Band gap and Debye temperature in a set of crystals of four elements

This table collects calculated band gap and Debye temperature for 10 crystals of four elements, obtained with PBEsol in GPAW.

\begin{tabular}{lrrr}
\hline
crystal & structure & band gap (eV) & elastic Debye temperature (K) \\
\hline
Li4AlGa3C4 & P-43m & 1.1 & 819.77 \\
LuScP2O8 & I-4m2 & 4.5 & 575.46 \\
Al4SbAs2P & I-42m & 1.1 & 373.13 \\
Sr2BiSbO6 & C2/m & 2.0 & 352.85 \\
BaSrMo2O8 & I-4 & 3.9 & 324.88 \\
K2Mg2SbP & P4mm & 1.2 & 278.74 \\
GeSn2Te2Se & P3m1 & 0.2 & 230.17 \\
LiAlPtSn & F-43m & 0.0 & 209.74 \\
Cd4Te2SeS & P-42m & 0.4 & 176.07 \\
Cd3HgTe3S & Pm & 0.0 & 157.12 \\
\hline
\end{tabular}

Li4AlGa3C4 has the highest Debye temperature in the table, 819.77 K, and Cd3HgTe3S has the lowest, 157.12 K. The Debye temperature and the band gap tend to rise together: a higher Debye temperature usually goes with a larger band gap. Li4AlGa3C4 and BaSrMo2O8 break the pattern. The Debye temperature is 819.77 K for Li4AlGa3C4 and 324.88 K for BaSrMo2O8, yet the band gap of Li4AlGa3C4, 1.1 eV, is smaller than the 3.9 eV of BaSrMo2O8.